Crystals of space group Cmc2_1 that contain fluorine: computed band gap on the k-point mesh and maximum atomic spin moment

The following band gap on the k-point mesh and maximum atomic spin moment of 7 crystals of space group Cmc2_1 that contain fluorine were calculated with VASP at the r2SCAN level. The geometries were relaxed with PBE+U prior to these calculations. Gaps under 0.1 eV are given as zero. Mean atomic masses are taken from the formulas, not from the calculations.

```
crystal   mean atomic mass (u)  gap on the k-point mesh (eV)  max. spin moment of an atom (μB)
BaFeF4                    44.9                           1.3                              3.68
SrFeF4                    36.6                           1.3                              3.68
VCoO3F                    29.5                           0.6                              2.90
BaCoF4                    45.4                           1.9                              2.74
CrAg2OF4                  45.0                           0.0                              2.42
BaNiF4                    45.3                           3.2                              1.74
NiHg2OF4                  69.0                           0.9                              1.74
```

A larger maximum atomic spin moment generally goes with a lower mean atomic mass across these crystals. Compare BaFeF4 with VCoO3F: the maximum atomic spin moment is 3.68 μB against 2.90 μB, while the mean atomic mass is 44.9 u against 29.5 u, so the mean atomic mass of BaFeF4 is higher despite its larger maximum atomic spin moment.